Listed here are 11 crystals of two elements together with their formation energy, mean nearest-neighbour distance and density. The values come from PET-OMAD-S calculations run in UPET.

<table>
<tr><th>crystal</th><th>formation energy (eV/atom)</th><th>mean nearest-neighbour distance (Å)</th><th>density (g/cm³)</th></tr>
<tr><td>Ti2Si (Fd-3m)</td><td>-0.0962</td><td>2.46</td><td>4.09</td></tr>
<tr><td>ZrS2 (I4_1/amd)</td><td>-1.4948</td><td>2.53</td><td>3.78</td></tr>
<tr><td>GaCu (CsCl type)</td><td>0.0003</td><td>2.59</td><td>8.25</td></tr>
<tr><td>Au2Cl3 (R-3c)</td><td>-0.0238</td><td>2.59</td><td>7.57</td></tr>
<tr><td>ZnTe (zinc blende)</td><td>-0.4048</td><td>2.63</td><td>5.72</td></tr>
<tr><td>WMo2 (Cmmm)</td><td>-0.0038</td><td>2.72</td><td>13.46</td></tr>
<tr><td>CaCl2 (rutile)</td><td>-2.4485</td><td>2.72</td><td>2.22</td></tr>
<tr><td>Ag3Sb (P-6m2)</td><td>0.1529</td><td>2.89</td><td>9.63</td></tr>
<tr><td>GaIn2 (I4/mmm)</td><td>0.0372</td><td>3.08</td><td>7.18</td></tr>
<tr><td>Zr3Hf (P-6m2)</td><td>-0.0014</td><td>3.12</td><td>8.43</td></tr>
<tr><td>Mg7Sn (P-6m2)</td><td>-0.0615</td><td>3.15</td><td>2.68</td></tr>
</table>

In most cases, a crystal whose formation energy is higher also has a higher density. One exception is GaIn2. Its formation energy of 0.0372 eV/atom is higher than the -0.0038 eV/atom of WMo2, but its density, 7.18 g/cm³, is lower than that of WMo2, 13.46 g/cm³. The formation energy is highest for Ag3Sb and lowest for CaCl2, with values of 0.1529 eV/atom and -2.4485 eV/atom.